The following table reports calculated band gaps for 8 crystals with the cubic perovskite structure, obtained with LDA in VASP. The structures entering the calculations were taken from an earlier relaxation with PBE. The mean atomic mass is included for reference and is fixed by the formula, independent of the calculations.

| crystal | mean atomic mass (u) | band gap (eV) |
|---|---|---|
| BaTiO3 | 46.6 | 1.6 |
| BaZrO3 | 55.3 | 3.0 |
| SrVO3 | 37.3 | 0.0 |
| LaAlO3 | 42.8 | 3.4 |
| YAlO3 | 32.8 | 2.7 |
| CsPbBr3 | 116.0 | 1.6 |
| LaMnO3 | 48.4 | 0.0 |
| SrTiO3 | 36.7 | 1.7 |

Within this set, the mean atomic mass and the band gap show no clear relation to each other. Although the mean atomic mass is almost identical for SrVO3 (37.3 u) and SrTiO3 (36.7 u), the band gap differs markedly, at 0.0 eV and 1.7 eV, respectively.